The density, elastic constant C13 and Poisson's ratio given below were computed for 15 crystals of space group R-3m at the WC level, with SIESTA used for all runs.

| crystal | density (g/cm³) | C13 (GPa) | Poisson's ratio |
|---|---|---|---|
| MgPbN2 | 8.43 | 52.36 | 0.21 |
| KYS2 | 3.17 | 24.97 | 0.23 |
| BaPbF6 | 6.02 | 31.30 | 0.33 |
| ZnPbS2 | 6.81 | 65.54 | 0.33 |
| Na4HgSb2 | 3.85 | 7.31 | 0.30 |
| MgGeN2 | 5.32 | 44.22 | 0.18 |
| NaYS2 | 3.28 | 23.93 | 0.23 |
| NaSbSe2 | 4.86 | 24.10 | 0.25 |
| Sn2SeS3 | 4.71 | 19.77 | 0.23 |
| LiYS2 | 3.36 | 25.44 | 0.23 |
| RbYS2 | 3.72 | 25.32 | 0.24 |
| Ta2Al3Co | 9.58 | 113.48 | 0.24 |
| Sn2SeO3 | 5.82 | 45.95 | 0.26 |
| Sr2AsBr | 4.27 | 21.68 | 0.25 |
| Al2NiAg | 6.40 | 72.56 | 0.33 |

Where a crystal has a higher elastic constant C13 than another, its density is in most cases higher as well. Exceptions exist, such as KYS2 compared with Na4HgSb2. The elastic constant C13 of KYS2 (24.97 GPa) is higher than that of Na4HgSb2 (7.31 GPa), but its density (3.17 g/cm³) is lower than 3.85 g/cm³. Averaged over the 3 crystals that contain sodium, the elastic constant C13 comes to 18.45 GPa, while the other crystals give a mean of 45.22 GPa.